For 12 crystals that contain titanium we have calculated the mean nearest-neighbour distance, shear modulus, bulk modulus and Debye temperature with MACE-MPA-0, using MACE 0.3.16, and the results are collected in the following table.

```
crystal                mean nearest-neighbour distance (Å)  shear modulus (GPa)  bulk modulus (GPa)  elastic Debye temperature (K)
TiVO4 (P2_12_12_1)                                   1.857                67.74               173.9                         609.93
TiSiSn2O8 (P-1)                                      1.886               110.68               198.8                         663.10
ZrHfTi2NbN5 (Imm2)                                   2.170               119.37               262.2                         577.89
Hf3TiC4 (Cmmm)                                       2.277               196.76               266.6                         610.23
TiCo2PtSi4 (Pm)                                      2.345                51.69               154.1                         374.58
Ti2NiS4 (C2/m)                                       2.386                51.13                91.8                         459.87
Ti2Ni2SiGe (P2_1/m)                                  2.425                79.53               161.2                         491.41
Ti2V2Si3Ge (Pm)                                      2.450                90.69               143.5                         570.36
Ti3Al3CoIr2Ru3 (Imm2)                                2.597               115.60               239.6                         478.19
TiWSi4 (P4/nmm)                                      2.608               125.83               188.3                         585.69
Ti2CuPd (Pmm2)                                       2.714                31.84               135.4                         284.03
TiAl3 (Pmm2)                                         2.787                45.61                93.8                         487.58
```

In the table, Hf3TiC4 has the highest bulk modulus and Ti2NiS4 the lowest, with values of 266.6 GPa and 91.8 GPa respectively. In most cases, a crystal with a higher bulk modulus also has a higher shear modulus, though this should be read as a tendency rather than a strict rule. Looking closely, TiVO4 and Ti2V2Si3Ge do not fit the pattern. The bulk modulus is 173.9 GPa for TiVO4 and 143.5 GPa for Ti2V2Si3Ge, while the shear modulus is 67.74 GPa for TiVO4 and 90.69 GPa for Ti2V2Si3Ge, so the shear modulus of TiVO4 is lower. The crystals ZrHfTi2NbN5 and Hf3TiC4 have nearly the same bulk modulus, 262.2 GPa and 266.6 GPa, yet their shear modulus differs clearly, at 119.37 GPa for ZrHfTi2NbN5 and 196.76 GPa for Hf3TiC4.